**Data on electron affinity, ionisation energy and band gap for films that contain bismuth**

The table below holds the electron affinity, ionisation energy and band gap of 10 films that contain bismuth, obtained from LDA calculations performed in VASP 6.6.1. All structures had been relaxed with r2SCAN prior to these calculations.

\begin{tabular}{lrrrrr}
\hline
crystal & crystal structure & film & electron affinity (eV) & ionisation energy (eV) & band gap (eV) \\
\hline
BiPO4(001) & Cmcm & 14.4 Å & 3.762 & 7.5 & 3.73 \\
NbVBi2O8(100) & I-4m2 & 11.1 Å & 5.076 & 7.6 & 2.52 \\
NbBiO4(110) & Cmc2\_1 & 7.6 Å & 4.699 & 7.0 & 2.35 \\
BiVO4(101) & I4\_1/a & 14.0 Å & 4.020 & 6.3 & 2.32 \\
MgBi2O6(100) & P4\_2/mnm & 7.3 Å & 7.328 & 8.1 & 0.78 \\
KBiS2(11-20) & R-3m & 6.1 Å & 3.711 & 4.5 & 0.77 \\
SrBi2O6(11-20) & P-31m & 11.2 Å & 6.448 & 7.2 & 0.77 \\
Al3BiSbAs(11-20) & P3m1 & 8.6 Å & 4.255 & 5.0 & 0.71 \\
GaInBiAs(11-20) & R3m & 13.2 Å & 4.381 & 4.6 & 0.24 \\
Ge2BiSbTe5(010) & Cm & 9.1 Å & 4.671 & 4.8 & 0.16 \\
\hline
\end{tabular}

Crystals with a higher ionisation energy tend to have a larger band gap as well. The trend does not hold for MgBi2O6(100) and BiPO4(001). Although the ionisation energy of MgBi2O6(100) is higher (8.1 eV versus 7.5 eV), its band gap, 0.78 eV, is smaller than that of BiPO4(001), 3.73 eV.

At the extremes of band gap lie BiPO4(001), with 3.73 eV, and Ge2BiSbTe5(010), with 0.16 eV. The 6 crystals that contain oxygen have a mean band gap of 2.08 eV, the others one of 0.47 eV.